Computed ionisation energy, band gap and electron affinity for films that contain oxygen

Here you'll find 7 films that contain oxygen. For each, the ionisation energy, band gap and electron affinity were calculated with revPBE in Quantum ESPRESSO. The crystal structures were relaxed with PBEsol before these calculations.

| crystal | crystal structure | film | ionisation energy (eV) | band gap (eV) | electron affinity (eV) |
|---|---|---|---|---|---|
| HfO2(100) | P4_2/nmc | 7.1 Å | 5.604 | 3.9 | 1.717 |
| AlHO2(010) | Pnma | 7.1 Å | 6.363 | 4.0 | 2.327 |
| LaTaO4(001) | C2/m | 14.2 Å | 6.005 | 3.6 | 2.407 |
| Bi2SeO2(101) | I4/mmm | 11.1 Å | 4.418 | 1.4 | 2.975 |
| YVO4(110) | I4_1/amd | 10.1 Å | 7.417 | 2.8 | 4.589 |
| In2O3(0001) | R-3c | 12.1 Å | 6.205 | 1.4 | 4.761 |
| ZnCdO2(010) | Pmc2_1 | 18.0 Å | 5.364 | 0.4 | 4.987 |

There is a general tendency here: the electron affinity is mostly smaller where the band gap is larger. Compare AlHO2(010) with HfO2(100). Although the band gap of AlHO2(010) is larger (4.0 eV against 3.9 eV), its electron affinity is larger, at 2.327 eV against 1.717 eV. The band gap ranges from 0.4 eV for ZnCdO2(010) up to 4.0 eV for AlHO2(010).